Calculated values of the minimum optical phonon frequency, volume per atom, maximum zone-centre phonon frequency without LO shift and lattice parameter c are given below for 6 crystals of space group P2_1 that contain nitrogen. They were obtained with MACE-MPA-0, using MACE.

\begin{tabular}{lrrrr}
\hline
crystal & min. optical phonon at Γ (cm⁻¹) & volume per atom (Å³) & max. phonon at Γ, no LO shift (cm⁻¹) & c (Å) \\
\hline
Al2GaAsN2 & 110 & 14.1 & 576.00 & 5.984 \\
HfSiN2O & 97 & 15.6 & 808.59 & 5.962 \\
ZrNbNO3 & 116 & 11.8 & 709.72 & 5.392 \\
HfNbNO3 & 94 & 11.6 & 708.86 & 5.351 \\
Si2PN3 & -173 & 11.3 & 569.05 & 5.211 \\
TiNbNO3 & 107 & 10.7 & 709.05 & 5.208 \\
\hline
\end{tabular}

Of all entries, the lattice parameter c of Al2GaAsN2 is the largest, with 5.984 Å. The lattice parameter c of TiNbNO3 is the smallest, with 5.208 Å. A tendency is seen for the volume per atom to increase with the lattice parameter c: crystals with a larger lattice parameter c mostly show a larger volume per atom.

An exception is provided by Al2GaAsN2 and HfSiN2O. The lattice parameter c is larger for Al2GaAsN2, at 5.984 Å compared with 5.962 Å, yet the volume per atom of Al2GaAsN2 is smaller, at 14.1 Å³ compared with 15.6 Å³. Averaged over the 3 crystals that contain niobium, the lattice parameter c amounts to 5.317 Å. For the rest of the table the corresponding mean is 5.719 Å. In the table, imaginary phonon frequencies are listed as negative values, and any such value indicates that the structure is not stable in the form considered.